**Crystals of space group R3m: calculated minimum direct gaps**

For 8 crystals of space group R3m, the minimum direct gaps were calculated with r2SCAN+rVV10, using VASP. The results are given in the table below. Prior to the calculations, each crystal structure had been relaxed with rev-vdW-DF2. The mean atomic mass follows from the chemical formula alone and is not a result of the calculations.

| crystal | mean atomic mass (u) | minimum direct gap (eV) |
|---|---|---|
| BN | 12 | 5.35 |
| GaB3P2N2 | 24 | 1.20 |
| GeSe | 76 | 0.49 |
| SrSnI2Br2 | 103 | 2.52 |
| Sb2TeSe2 | 106 | 0.39 |
| Ge2Sb2Te5 | 114 | 0.20 |
| GeBi2Te2S2 | 116 | 0.24 |
| GeSnBi2Te5 | 139 | 0.15 |

On the whole, a higher mean atomic mass goes together with a smaller minimum direct gap in this table. An exception is found in SrSnI2Br2 and GaB3P2N2: although the mean atomic mass of SrSnI2Br2 is higher (103 u against 24 u), its minimum direct gap is larger than that of GaB3P2N2 (2.52 eV against 1.20 eV). The minimum direct gap ranges from 0.15 eV for GeSnBi2Te5 to 5.35 eV for BN.